**Table of lattice parameter b and lattice parameter a for crystals of space group Cmm2 that contain tin**

The following table gives lattice parameter b and lattice parameter a for 6 crystals of space group Cmm2 that contain tin, as calculated by CP2K 2026.2 at the PBE level.

\begin{tabular}{lrr}
\hline
crystal & b (Å) & a (Å) \\
\hline
Si5Sn2Pb & 8.443 & 8.3110 \\
Si5GeSn2 & 8.199 & 8.1672 \\
HfSiSn2O8 & 6.643 & 6.6159 \\
HfSiGeSnO8 & 6.585 & 6.4598 \\
SiGeSn2O8 & 6.511 & 6.5011 \\
Si2GeSnO8 & 6.360 & 6.2172 \\
\hline
\end{tabular}

A larger lattice parameter a mostly goes with a larger lattice parameter b. SiGeSn2O8 departs from the tendency relative to HfSiGeSnO8: lattice parameter a 6.5011 Å against 6.4598 Å, lattice parameter b 6.511 Å against 6.585 Å. Its lattice parameter b is thus smaller although its lattice parameter a is larger.